### Crystals that contain oxygen: densities of states near the Fermi level

The table that follows gathers 18 crystals that contain oxygen together with their densities of states near the Fermi level. The values are not measured but calculated, with LDA as implemented in VASP 6.6.1. I did not relax the structures with the method used for the properties but beforehand, with PBE. Note that only the mean atomic mass is not calculated here: it is determined by the formula.

| crystal | DOS within 0.2 eV of the Fermi level (states/eV per atom) | mean atomic mass (u) |
|---|---|---|
| W4BO (I-4m2) | 0.462 | 127 |
| IrO2 (rutile) | 0.496 | 75 |
| Zr3O (P6_322) | 0.735 | 72 |
| Ba2InReO6 (Fm-3m) | 0.431 | 67 |
| TiMoPb2O6 (Fm-3m) | 0.405 | 65 |
| HfHClO (Pmm2) | 0.609 | 58 |
| Ca2TaBiO6 (P4/mmm) | 0.104 | 57 |
| InCuO2 (P4mm) | 0.380 | 53 |
| TiIrO4 (I-4m2) | 0.619 | 51 |
| LiNb2BiO6 (P4/mmm) | 0.414 | 50 |
| TaVO4 (Cmmm) | 0.610 | 49 |
| LaYNi2O6 (P4/mmm) | 0.282 | 44 |
| Zr2NbO6 (P-3m1) | 0.662 | 41 |
| NaLaVO4 (I4mm) | 0.501 | 40 |
| TiNbO4 (I-4m2) | 0.677 | 34 |
| V2O5 (I4/mmm) | 0.320 | 26 |
| FeCO3 (R-3c) | 1.106 | 23 |
| VMnB2O6 (R-3) | 0.501 | 22 |

I have looked for a pattern linking density of states near the Fermi level and mean atomic mass in these data and found none that is clear.